### Results for films with (110) faces: mean nearest-neighbour distance and surface energy

The values in the table come from PET-MAD-S 1.6 calculations in UPET and give the mean nearest-neighbour distance and surface energy of 10 films with (110) faces.

```
crystal,crystal structure,film,mean nearest-neighbour distance (Å),surface energy (J/m²)
SnTe(110),rock salt,6.8 Å,3.10,0.491
PbSe(110),rock salt,10.8 Å,2.97,0.479
NaCl(110),rock salt,11.9 Å,2.73,0.391
InAs(110),zinc blende,17.5 Å,2.63,0.568
Ir(110),fcc,8.2 Å,2.59,2.924
ZnS(110),zinc blende,9.5 Å,2.29,0.545
GaCuS2(110),I-42d,5.7 Å,2.22,0.549
BAs(110),zinc blende,16.9 Å,2.05,1.597
HfO2(110),I4_1/amd,4.2 Å,1.95,2.124
Ga2AsN(110),C2/m,10.2 Å,1.93,0.880
```

The surface energy ranges from 0.391 J/m² for NaCl(110) to 2.924 J/m² for Ir(110). The mean nearest-neighbour distance and the surface energy largely run against each other: a larger mean nearest-neighbour distance usually comes with a lower surface energy. The tendency does not hold for Ir(110) and Ga2AsN(110). With 2.59 Å against 1.93 Å, Ir(110) has the larger mean nearest-neighbour distance, yet its surface energy is higher: 2.924 J/m² against 0.880 J/m². SnTe(110) and NaCl(110) form a further exception: SnTe(110) has the larger mean nearest-neighbour distance (3.10 Å against 2.73 Å), yet its surface energy of 0.491 J/m² is higher than the 0.391 J/m² of NaCl(110).